### Table of formation energy, mean nearest-neighbour distance, effective electron mass and band gap for crystals of space group Cm that contain arsenic

This page collects the formation energy, mean nearest-neighbour distance, effective electron mass and band gap of 9 crystals of space group Cm that contain arsenic, as calculated with PBEsol in VASP.

```
crystal        formation energy (eV/atom)  mean nearest-neighbour distance (Å)  electron mass (mₑ)  band gap (eV)
Al4Ga2Sb3As3                       -0.226                                 2.51                 0.1           0.33
NaAsSe2                            -0.489                                 2.48                 0.1           0.67
LiAsSe2                            -0.564                                 2.47                 0.1           0.37
Al4In2Sb3As3                       -0.198                                 2.55                 0.1           0.31
B3AsP2                             -0.281                                 1.97                 0.3           0.89
Al4Ga2As5P                         -0.400                                 2.42                 0.2           1.04
Al3In5As4P4                        -0.289                                 2.47                 0.1           0.63
Zn3Ga3SbAs2S3                      -0.464                                 2.38                 0.1           0.50
Al3In2SbAs4                        -0.272                                 2.51                 0.1           0.65
```

Of all the entries, Al4Ga2As5P comes out with the largest band gap (1.04 eV) and Al4In2Sb3As3 with the smallest band gap (0.31 eV). Broadly speaking, crystals whose effective electron mass is larger mostly have a larger band gap too. This does not hold for B3AsP2 and Al4Ga2As5P. The effective electron mass of B3AsP2 is larger (0.3 mₑ against 0.2 mₑ), but its band gap of 0.89 eV is smaller than the 1.04 eV of Al4Ga2As5P. Of the crystals in the table, 3 contain phosphorus. Their mean band gap is 0.85 eV, while that of the others is 0.47 eV. Calculations with PBEsol generally underestimate band gaps compared with measurement.